Using SevenNet at the SevenNet-l3i5 level, we computed the density, transverse speed of sound and elastic constant C11 of 9 crystals of three elements. The table collects these results.

```
crystal           structure  density (g/cm³)  transverse speed of sound (km/s)  C11 (GPa)
RbIn6Ag4              P-6m2            7.162                               1.0       45.7
AlIn4Sb5                R3m            5.156                               1.6       58.5
In2SbAs               P-4m2            5.360                               1.7       65.7
LiBSe2                 P3m1            4.008                               1.8       71.9
Hf3Mo3Sn2               R32           11.642                               2.0      200.6
Ti3InN2            P6_3/mmc            6.192                               3.6      305.2
HfPbO3     cubic perovskite           10.034                               2.9      314.2
Ta5VN6                P-62m           12.701                               3.1      444.5
Nb4CN3                Pm-3m            7.952                               3.3      544.3
```

In most cases, the crystal with the higher elastic constant C11 also has the higher transverse speed of sound. The tendency does not hold for Ta5VN6 and Ti3InN2. The elastic constant C11 of Ta5VN6 is higher, 444.5 GPa against 305.2 GPa, but its transverse speed of sound, 3.1 km/s, is lower than that of Ti3InN2, 3.6 km/s. The elastic constant C11 ranges from 45.7 GPa for RbIn6Ag4 to 544.3 GPa for Nb4CN3. Averaged over the 3 crystals that contain nitrogen, the elastic constant C11 is 431.3 GPa. For the remaining crystals the average is 126.1 GPa.